## Films that contain oxygen: mean nearest-neighbour distance and surface energy

This table holds calculated mean nearest-neighbour distance and surface energy for 8 films that contain oxygen. The calculations used rigid-ion Morse and were run in LAMMPS 22 Jul 2025.

| crystal | crystal structure | film | mean nearest-neighbour distance (Å) | surface energy (J/m²) |
|---|---|---|---|---|
| SiO2(0001) | P3_221 | 12.7 Å | 1.559 | 2.585 |
| CaLi2SiO4(100) | I-42m | 5.0 Å | 1.768 | 1.192 |
| SiGeO4(010) | Cmmm | 15.3 Å | 1.794 | 1.887 |
| Cu2O(111) | Pn-3m | 12.2 Å | 1.842 | 0.730 |
| ZnSnO3(0001) | R-3 | 4.8 Å | 1.953 | 0.804 |
| SnO2(100) | rutile | 14.5 Å | 2.014 | 2.201 |
| MgNiO2(11-20) | R-3m | 7.5 Å | 2.045 | 2.043 |
| CaZnO2(11-20) | R-3m | 6.4 Å | 2.126 | 1.302 |

The mean nearest-neighbour distance ranges from 1.559 Å for SiO2(0001) to 2.126 Å for CaZnO2(11-20). The surface energy does not follow the mean nearest-neighbour distance in any clear way in these data.